The table lists 16 crystals of space group Pm-3n. For each, it gives the lattice parameter a, density and density of states near the Fermi level. The values were calculated with r2SCAN in VASP.

| crystal | a (Å) | density (g/cm³) | DOS within 0.2 eV of the Fermi level (states/eV per atom) |
|---|---|---|---|
| ReW3 | 5.00 | 19.654 | 0.8 |
| W | 5.06 | 18.853 | 0.3 |
| Ta3Au | 5.21 | 17.334 | 1.4 |
| GaW3 | 4.97 | 16.786 | 0.4 |
| Ta | 5.29 | 16.192 | 0.8 |
| PtMo3 | 4.99 | 12.907 | 1.0 |
| Cr3Pt | 4.63 | 11.746 | 1.5 |
| Nb3Au | 5.21 | 11.143 | 1.4 |
| V3Au | 4.84 | 10.217 | 1.6 |
| Mo3Sn | 5.10 | 10.183 | 0.6 |
| Mo3Ge | 4.94 | 9.928 | 0.5 |
| Cr3Rh | 4.59 | 8.914 | 1.5 |
| AlMo3 | 4.95 | 8.619 | 0.4 |
| Fe3As | 4.62 | 8.148 | 0.6 |
| V3Ga | 4.76 | 6.859 | 1.7 |
| Cr3Si | 4.47 | 6.835 | 0.7 |

The highest density belonged to ReW3. It came to 19.654 g/cm³. The lowest belonged to Cr3Si, at 6.835 g/cm³. A larger lattice parameter a generally went with a higher density. This was a tendency, not a strict rule. An exception appeared with Ta. Its lattice parameter a of 5.29 Å exceeded the 5.00 Å of ReW3. Its density of 16.192 g/cm³ was nonetheless lower than that of ReW3, which was 19.654 g/cm³. Nb3Au and GaW3 also broke the trend. The lattice parameter a of Nb3Au was 5.21 Å, and that of GaW3 was 4.97 Å. So Nb3Au had the larger lattice parameter a. Even so, its density of 11.143 g/cm³ was lower than the 16.786 g/cm³ of GaW3.